## Crystals that contain tin: computed effective electron mass and band gap

Using VASP with SCAN, the effective electron mass and band gap were calculated for 9 crystals that contain tin, and the table below gives the values. Before these calculations, all structures were relaxed with LDA. Derived from the formula alone, the mean atomic mass is not a calculated result. Some of these crystals exist only on paper, and calculations like these do not show which of them can be made.

\begin{tabular}{lrrr}
\hline
crystal & electron mass (mₑ) & mean atomic mass (u) & band gap (eV) \\
\hline
GeSn5N8 (Pm) & 0.14 & 56 & 0.734 \\
SrSnO3 (P4/mbm) & 0.30 & 51 & 2.634 \\
TiSnPb2O6 (I4/m) & 0.33 & 68 & 2.752 \\
Zr2GeSnO8 (Immm) & 0.40 & 42 & 2.492 \\
SnO2 (P2\_13) & 0.40 & 50 & 2.709 \\
Hf2AgIrSn2 (R3m) & 0.45 & 149 & 0.945 \\
Hf2GeSnO8 (Pm) & 0.47 & 56 & 3.400 \\
Ca2TiSnO6 (I4/m) & 0.80 & 34 & 3.821 \\
Hf3SnO8 (P3m1) & 1.00 & 65 & 4.487 \\
\hline
\end{tabular}

The effective electron mass spans from 0.14 mₑ for GeSn5N8 up to 1.00 mₑ for Hf3SnO8. On the whole, a larger effective electron mass goes with a larger band gap in this table. Compared with TiSnPb2O6, Hf2AgIrSn2 has the larger effective electron mass (0.45 mₑ against 0.33 mₑ). Even so, its band gap is smaller: 0.945 eV against 2.752 eV. Averaged over the 3 crystals that contain hafnium, the effective electron mass is 0.64 mₑ. For the remaining crystals the mean is 0.40 mₑ.